The table below lists the change in volume per atom, density of states near the Fermi level and distance to the site's neighbours of 14 point defects in crystals that contain hafnium, all calculated with PBEsol in VASP 6.6.1.

| crystal | crystal structure | defect | change in volume (%) | DOS within 0.4 eV of the Fermi level (states/eV per atom) | mean distance to neighbours (Å) |
|---|---|---|---|---|---|
| HfTiCN | Pm | 25% Cl | 5.396 | 0.37 | 2.39 |
| HfNbCN | R3m | Bi-doped, cell of 28 atoms | 3.499 | 0.30 | 2.38 |
| ZrHf2TiSi4 | Pm | 12.5% Y, +4.5% biaxial strain in the (001) plane | 0.999 | 0.36 | 2.80 |
| HfTiN2 | P4/mmm | 12.5% C | 0.902 | 0.35 | 2.15 |
| Hf3Rh3Si2Ge | P-6 | Ga-doped, cell of 27 atoms | 0.630 | 0.56 | 2.62 |
| Zr3HfN4 | Pm-3m | C-doped, cell of 64 atoms | 0.278 | 0.34 | 2.25 |
| HfTi3C2N2 | Pmmm | 12.5% O | 0.255 | 0.28 | 2.27 |
| ZrHfN2 | P-6m2 | 5.56% O, −1.2% biaxial strain in the (0001) plane | 0.107 | 0.26 | 2.28 |
| Hf3CN2 | P-3m1 | O-doped, cell of 24 atoms | 0.088 | 0.26 | 2.32 |
| Zr4Hf3C2N5 | I4mm | 10% O | -0.019 | 0.28 | 2.30 |
| Hf | hcp | Ta-doped, cell of 36 atoms | -0.504 | 0.93 | 3.09 |
| HfNi2Sb | P6_3/mmc | 12.5% Nb | -0.585 | 0.57 | 2.89 |
| HfTiC2 | P4/mmm | 12.5% Mn | -0.670 | 0.18 | 2.21 |
| HfTiSi2 | P2_1/m | 12.5% W | -1.411 | 0.38 | 2.63 |

On the whole, density of states near the Fermi level goes up with distance to the site's neighbours: where the distance to the site's neighbours is larger, the density of states near the Fermi level tends to be higher too. This does not hold for O-doped Hf3CN2 and HfTiN2 with 12.5% C, though: the distance to the site's neighbours of O-doped Hf3CN2 is larger (2.32 Å compared with 2.15 Å), yet its density of states near the Fermi level is lower than that of HfTiN2 with 12.5% C (0.26 states/eV per atom compared with 0.35 states/eV per atom). Splitting the table: 8 crystals contain nitrogen, and their mean distance to the site's neighbours is 2.29 Å, against 2.71 Å for the remaining ones. Of all the crystals here, HfTiN2 with 12.5% C has the smallest distance to the site's neighbours, 2.15 Å, and Ta-doped Hf the largest, 3.09 Å.